Using VASP 6.6.1 at the PBE+D3(BJ) level, we have calculated the energy above the bulk, layer spacing, mean nearest-neighbour distance and band gap of 8 sheets that contain silicon. The results are collected in the table below.

| crystal | form | energy above the bulk (J/m²) | layer spacing (Å) | mean nearest-neighbour distance (Å) | band gap (eV) |
|---|---|---|---|---|---|
| SiTe2 | 5 layers | 0.46 | 6.5200 | 2.7109 | 0.00 |
| CrSiTe3 | 2 layers | 0.45 | 6.6926 | 2.5216 | 0.39 |
| Ta2SiS2 | 2 layers | 0.59 | 8.5795 | 2.5014 | 0.00 |
| ZnSiGe2Te2 | 2 layers | 0.67 | 10.9555 | 2.5014 | 0.00 |
| SiS2 | 2 layers | 0.32 | 5.5048 | 2.1535 | 1.62 |
| ZnSiCS | 3 layers | 0.52 | 5.9153 | 1.9547 | 0.00 |
| Si3GeC2O4 | 2 layers | 0.40 | 6.2607 | 1.7298 | 1.69 |
| V2MoSiO10 | 2 layers | 0.52 | 4.5770 | 1.6755 | 1.79 |

Among the 3 crystals that contain tellurium, the mean band gap is 0.13 eV. The remaining crystals have a mean of 1.02 eV. A larger band gap is, for the most part, accompanied by a smaller layer spacing. One exception is CrSiTe3 relative to ZnSiCS. The band gap is 0.39 eV for CrSiTe3 and 0.00 eV for ZnSiCS, but the layer spacing of CrSiTe3, 6.6926 Å, is larger than the 5.9153 Å of ZnSiCS.